## Results for mean nearest-neighbour distance and density of crystals of space group C2/c that contain oxygen

Calculated values of the mean nearest-neighbour distance and density are given below for 15 crystals of space group C2/c that contain oxygen. They were obtained with PET-OMat-S, using UPET.

| crystal | mean nearest-neighbour distance (Å) | density (g/cm³) |
|---|---|---|
| MgH2SeO5 | 1.4877 | 3.03 |
| ZnP2O6 | 1.5844 | 3.44 |
| Zn3P2O8 | 1.6356 | 3.59 |
| CaCoSi2O6 | 1.7476 | 3.63 |
| CaNiSi2O6 | 1.7449 | 3.68 |
| Si2SnO6 | 1.6755 | 3.96 |
| TiGe2O6 | 1.7744 | 4.00 |
| ZrMo2O8 | 1.8369 | 4.58 |
| Sr2MnO3 | 2.1878 | 4.67 |
| Li2SnO3 | 2.0808 | 4.94 |
| TaAsO5 | 1.7748 | 5.50 |
| Ag3PO4 | 1.8309 | 6.01 |
| AlCuW2O8 | 1.9048 | 7.43 |
| InCuW2O8 | 1.9309 | 7.62 |
| GaCuW2O8 | 1.9215 | 7.71 |

The mean nearest-neighbour distance ranges from 1.4877 Å for MgH2SeO5 to 2.1878 Å for Sr2MnO3. As a rule, though not without exceptions, the crystals with the higher densities are also those with the larger mean nearest-neighbour distances. Comparison of AlCuW2O8 with Sr2MnO3 shows a departure from this pattern. The density of AlCuW2O8 is higher (7.43 g/cm³ compared with 4.67 g/cm³), whereas its mean nearest-neighbour distance is smaller (1.9048 Å compared with 2.1878 Å). Si2SnO6 and CaCoSi2O6 constitute a further case in which the tendency is not obeyed. Despite the higher density of Si2SnO6 (3.96 g/cm³, as against 3.63 g/cm³), the mean nearest-neighbour distance calculated for Si2SnO6, 1.6755 Å, is smaller than the 1.7476 Å of CaCoSi2O6.